The table lists 10 crystals that contain indium with their density, longitudinal speed of sound and volume per atom. Every value comes from my LDA calculations in VASP.

| crystal | structure | density (g/cm³) | longitudinal speed of sound (km/s) | volume per atom (Å³) |
|---|---|---|---|---|
| InAlSb2 | P-4m2 | 5.14 | 4.07 | 31.09 |
| InSb | zinc blende | 5.82 | 3.58 | 33.72 |
| InPt2As | Pmn2_1 | 13.79 | 3.97 | 17.45 |
| HfInCu2 | Heusler | 11.45 | 4.48 | 15.24 |
| YIn3N4 | Pm-3m | 7.95 | 6.45 | 12.78 |
| LiIn2Ir | Heusler | 10.88 | 4.14 | 16.36 |
| ZnIn2Se2S2 | Cmm2 | 5.09 | 3.87 | 24.12 |
| ScInCu2O4 | P-3m1 | 5.71 | 6.08 | 12.75 |
| ScInCu2O4 | C2/m | 5.69 | 6.01 | 12.80 |
| InAs | zinc blende | 5.73 | 4.11 | 27.50 |

Where the volume per atom is larger, the longitudinal speed of sound is mostly lower. An exception I noticed is InAlSb2: its volume per atom of 31.09 Å³ is above the 24.12 Å³ of ZnIn2Se2S2, but its longitudinal speed of sound, 4.07 km/s, is higher than the 3.87 km/s I get for ZnIn2Se2S2. Of all the crystals here, YIn3N4 has the highest longitudinal speed of sound, 6.45 km/s, and InSb the lowest longitudinal speed of sound, 3.58 km/s. For the 3 crystals that contain copper I get a mean longitudinal speed of sound of 5.52 km/s, against 4.31 km/s for all the others.

Keep in mind that volumes from LDA tend to be a little smaller than measured ones, which makes the densities slightly too high.